The table holds 6 crystals of space group P-4m2 that contain sulfur. It lists their lattice thermal conductivity at 300 K and elastic constant C44. GPAW was used to compute these with PBEsol.

```
crystal  lattice thermal conductivity at 300 K (W/(m K))  C44 (GPa)
ZnBeS2                                                31      60.75
Zn2SeS                                                20      43.21
CdZnS2                                                15      34.30
MgCdS2                                                11      26.41
Cd2SeS                                                10      23.94
ZnHgS2                                                 4      32.54
```

Crystals with a higher lattice thermal conductivity at 300 K mostly have a higher elastic constant C44 as well. This is a tendency, not a strict rule. Compare MgCdS2 with ZnHgS2. The lattice thermal conductivity at 300 K is higher for MgCdS2, at 11 W/(m K) against 4 W/(m K). The elastic constant C44 of MgCdS2, 26.41 GPa, is nevertheless lower than that of ZnHgS2, 32.54 GPa. ZnBeS2 has the highest elastic constant C44 in the table, at 60.75 GPa. Cd2SeS has the lowest, at 23.94 GPa.